**Table of density and volume per atom for crystals that contain tin**

We calculate the density and volume per atom of 6 crystals that contain tin. We use PBE+SOC and run the calculations in the unnamed plane-wave code. The table below shows the results. We list the mean atomic mass for comparison. It comes from the formula, not from the calculations.

```
crystal         structure  density (g/cm³)  mean atomic mass (u)  volume per atom (Å³)
CsSnBr3  cubic perovskite            3.982                 98.27                  41.0
SnTe          zinc blende            4.343                123.16                  47.1
AlSn              WC type            4.793                 72.85                  25.2
SnO           zinc blende            5.451                 67.35                  20.5
SnSb            rock salt            6.725                120.23                  29.7
Re2SnO4            I4/mmm            8.781                 79.30                  15.0
```

The density and the volume per atom tend to move in opposite directions. A higher density usually goes with a smaller volume per atom. An exception is SnTe against CsSnBr3: SnTe has the higher density of the two (4.343 g/cm³ against 3.982 g/cm³), yet its volume per atom of 47.1 Å³ is larger than that of CsSnBr3 (41.0 Å³).

Compare the mean atomic masses: 123.16 u for SnTe and 98.27 u for CsSnBr3. The heavier atoms of SnTe more than make up for its larger volume per atom. That is why SnTe is the denser crystal. At the top of the volume per atom scale stands SnTe, with 47.1 Å³. At the bottom stands Re2SnO4, with 15.0 Å³.